Table of formation energies for 13 crystals that contain barium. The calculations were done in VASP with PBE. The mean atomic mass doesn't depend on the calculations at all. It follows from the formula.

\begin{tabular}{lrrr}
\hline
crystal & structure & formation energy (eV/atom) & mean atomic mass (u) \\
\hline
BaAg2O2 & P-3m1 & -0.9387 & 77.0 \\
Ba2CaPbO & P4/mmm & -1.3626 & 107.6 \\
BaSn2PbO6 & P4/mmm & -1.7592 & 67.8 \\
BaCdSn2O6 & R3 & -1.7609 & 58.3 \\
BaSr2CdFe2O6 & Cm & -1.8628 & 52.7 \\
Ba2Zr2N3F3 & P4mm & -2.1608 & 55.6 \\
Ba2TiRuO6 & Fm-3m & -2.4396 & 52.0 \\
Ba2SrZrSn2O9 & P3m1 & -2.5635 & 55.7 \\
Ba3HfSn2O9 & Cmmm & -2.5859 & 64.8 \\
BaSrTiSnO6 & P4\_2/mmc & -2.6507 & 48.8 \\
Ba2ZrVO6 & P4/mmm & -2.9798 & 51.3 \\
Ba2SrTi3O9 & Pm & -3.1170 & 43.3 \\
BaSrZr2O6 & Pmn2\_1 & -3.2950 & 50.3 \\
\hline
\end{tabular}

The formation energy runs from -3.2950 eV/atom for BaSrZr2O6 up to -0.9387 eV/atom for BaAg2O2. Mean atomic mass and formation energy tend to go up together here: where the mean atomic mass is higher, the formation energy is mostly higher as well. Not every pair follows it. For Ba3HfSn2O9 the mean atomic mass is 64.8 u and for BaSr2CdFe2O6 it is 52.7 u, but the formation energy of Ba3HfSn2O9 (-2.5859 eV/atom) is lower than that of BaSr2CdFe2O6 (-1.8628 eV/atom). Among the crystals, 5 contain strontium. Their mean formation energy is -2.6978 eV/atom, against -1.9984 eV/atom for the remaining ones.